### The elastic constant C33 and elastic constant C44 of crystals of space group P-3m1 that contain silicon

Calculated with SevenNet-0 in SevenNet, the elastic constant C33 and elastic constant C44 of 17 crystals of space group P-3m1 that contain silicon are set out below.

```
crystal,C33 (GPa),C44 (GPa)
Ni3PtSi2,300,26.91
Co2PdSi6,217,22.16
Co2PtSi6,198,17.84
HfTiIn2Si2,185,17.77
HfTaIn2Si2,202,0.09
FeNi3Si2,312,31.55
Ni2RuSi6,202,13.29
Ni3RuSi2,282,47.66
SnSiO4,205,17.50
Ni2IrSi6,224,10.20
Ni2PtSi6,192,15.57
HfMnIn2Si2,125,3.01
Co2IrSi6,190,0.15
Ni3PdSi2,282,41.50
Co2RuSi6,232,29.11
Ni3IrSi2,307,39.84
ZnPtSi2,224,9.48
```

The values of elastic constant C33 span the interval between HfMnIn2Si2, with 125 GPa, and FeNi3Si2, with 312 GPa. Crystals with a higher elastic constant C44 tend to have a higher elastic constant C33 as well. The tendency does not hold for Co2PtSi6 and ZnPtSi2. Here the crystal with the higher elastic constant C44, Co2PtSi6 (17.84 GPa against 9.48 GPa), has the lower elastic constant C33 (198 GPa against 224 GPa). Averaged over the 3 crystals that contain indium, the elastic constant C33 is 171 GPa. For the others the mean is 240 GPa.